### Crystals of two elements: density, minimum direct gap and volume per atom

Given: the density, minimum direct gap and volume per atom of 15 crystals of two elements, as calculated with PBEsol+SOC in VASP 6.6.1. The mean atomic mass follows directly from the formula and is not a calculated value.

```
crystal	density (g/cm³)	minimum direct gap (eV)	volume per atom (Å³)	mean atomic mass (u)
SiO2 (Fd-3m)	1.9	5.5	17.136	20.03
Mg2C (antifluorite)	2.5	1.5	13.296	20.21
LiCl (rock salt)	2.2	6.3	16.276	21.20
MgS (wurtzite)	2.1	3.3	22.521	28.18
KF (rock salt)	2.6	6.1	18.692	29.05
NaCl (rock salt)	2.2	5.0	21.995	29.22
SiGe (zinc blende)	3.9	1.5	21.486	50.36
HfO2 (fluorite)	11.1	3.7	10.539	70.16
ZnSe (zinc blende)	5.3	1.1	22.430	72.18
GaAs (zinc blende)	5.3	0.3	22.662	72.32
InP (zinc blende)	4.8	0.5	25.367	72.90
AlSb (zinc blende)	4.2	1.2	29.352	74.37
HfS2 (P4_2/nmc)	6.8	0.6	19.649	80.87
SnSe (rock salt)	6.2	0.2	26.279	98.84
PbSe (rock salt)	8.4	0.2	28.154	143.09
```

The volume per atom ranges from 10.539 Å³ for HfO2 to 29.352 Å³ for AlSb. Crystals with a higher mean atomic mass mostly have a larger volume per atom. The tendency does not hold for HfO2 against MgS. With a mean atomic mass of 70.16 u against 28.18 u, HfO2 still has a volume per atom of 10.539 Å³, which is smaller than the 22.521 Å³ of MgS. The tendency fails for HfS2 and ZnSe too. With 80.87 u against 72.18 u, the mean atomic mass of HfS2 is higher, yet its volume per atom, 19.649 Å³, is smaller than the 22.430 Å³ found for ZnSe. Averaged over the 3 crystals that contain selenium, the volume per atom is 25.621 Å³, against 19.914 Å³ for the others.